Density, lattice parameter c and volume per atom for a set of crystals of space group Pmc2_1 that contain sulfur

For 6 crystals of space group Pmc2_1 that contain sulfur, density, lattice parameter c and volume per atom were computed at the Stillinger-Weber level using LAMMPS 22 Jul 2025 and are summarized in the table.

| crystal | density (g/cm³) | c (Å) | volume per atom (Å³) |
|---|---|---|---|
| ZnCdSeS | 5.057 | 6.637 | 23.711 |
| CdHgS2 | 6.267 | 6.751 | 24.982 |
| Hg2SeS | 8.001 | 6.893 | 26.577 |
| CdZnS2 | 4.528 | 6.495 | 22.181 |
| Zn2SeS | 4.674 | 6.419 | 21.474 |
| Cd2SeS | 5.316 | 6.861 | 26.228 |

The largest lattice parameter c is found for Hg2SeS, the smallest lattice parameter c for Zn2SeS. Ordering the crystals by volume per atom gives exactly the same sequence as ordering them by lattice parameter c. Mean lattice parameter c: 6.517 Å for the 3 crystals that contain zinc, 6.835 Å for the rest.